## Exercise: distance to the site's neighbours, maximum gap near the Fermi level and change in volume per atom across point defects in crystals that contain boron

Using VASP with PBEsol, distance to the site's neighbours, maximum gap near the Fermi level and change in volume per atom were computed for 9 point defects in crystals that contain boron, and these values make up the table below.

| crystal | crystal structure | defect | mean distance to neighbours (Å) | max. gap near the Fermi level (eV) | change in volume (%) |
|---|---|---|---|---|---|
| KBe2BO3F2 | R32 | Cl-doped, cell of 36 atoms | 2.036 | 5.7 | 5.14 |
| AlBN2 | P3m1 | 25% C, −1% biaxial strain in the (0001) plane | 1.815 | 1.6 | 2.98 |
| BAs | zinc blende | 6.25% Te | 2.231 | 1.0 | 1.83 |
| Al2B3P5 | Cm | Ge-doped, cell of 30 atoms | 2.324 | 0.5 | 3.34 |
| Al4GaB3P8 | Cm | 6.25% Si | 2.227 | 0.4 | 0.14 |
| B2SbAs | R3m | S-doped, cell of 64 atoms | 2.088 | 0.4 | -0.32 |
| B6P5N | Cm | 20% S | 2.002 | 0.4 | -0.02 |
| B6AsP5 | Cm | 20% Si | 2.036 | 0.4 | 1.43 |
| GaB4P5 | Cm | Be-doped, cell of 30 atoms | 2.074 | 0.3 | 1.15 |

Of all entries, Cl-doped KBe2BO3F2 shows the largest maximum gap near the Fermi level (5.7 eV), while Be-doped GaB4P5 shows the smallest (0.3 eV). Next, set change in volume per atom against maximum gap near the Fermi level. On the whole, the crystals with a larger change in volume per atom are those with a larger maximum gap near the Fermi level. Be-doped GaB4P5 runs against this trend. Its change in volume per atom is larger than that of S-doped B2SbAs (1.15 % against -0.32 %), yet its maximum gap near the Fermi level is smaller (0.3 eV against 0.4 eV). Among the crystals, 5 contain phosphorus. Their mean maximum gap near the Fermi level is 0.4 eV, while that of the others is 2.2 eV.